For 6 lithium-doped crystals that contain oxygen, the density of states near the Fermi level, distance to the site's neighbours, change in volume per atom and substitution energy were calculated with r2SCAN, using the unnamed plane-wave code. The values are collected below.

| crystal | crystal structure | defect | DOS within 0.4 eV of the Fermi level (states/eV per atom) | mean distance to neighbours (Å) | change in volume (%) | substitution energy (eV) |
|---|---|---|---|---|---|---|
| Ca2CuO3 | Immm | Li-doped, cell of 30 atoms | 0.1 | 1.965 | -0.67 | -1.6 |
| Sr2Cu3O5 | Cmmm | Li-doped, cell of 40 atoms | 0.2 | 2.042 | -0.14 | -2.0 |
| SrCu2O3 | Cmmm | Li-doped, cell of 36 atoms | 0.3 | 1.980 | -0.40 | -2.1 |
| IrO2 | P4_2/mnm | Li-doped, cell of 24 atoms | 0.5 | 2.010 | -1.24 | -1.1 |
| CoPtO2 | R-3m | Li-doped, cell of 28 atoms | 0.5 | 1.947 | -0.88 | -0.6 |
| Mg2Sc6O | Fm-3m | Li-doped, cell of 36 atoms | 1.0 | 3.206 | -0.31 | 0.9 |

As a tendency, the crystals with the higher densities of states near the Fermi level are also those with the higher substitution energies, with some exceptions. One case against the tendency: Li-doped SrCu2O3 has a density of states near the Fermi level of 0.3 states/eV per atom and Li-doped Ca2CuO3 one of 0.1 states/eV per atom, but the substitution energy of Li-doped SrCu2O3 (-2.1 eV) is lower than that of Li-doped Ca2CuO3 (-1.6 eV). Split by whether they contain copper, the crystals give mean substitution energies of -1.9 eV (the 3 that do) and -0.3 eV (the rest). The highest substitution energy in the set belongs to Li-doped Mg2Sc6O at 0.9 eV, the lowest to Li-doped SrCu2O3 at -2.1 eV.

The energies listed are for neutral defects, where atoms are exchanged with the pure elements.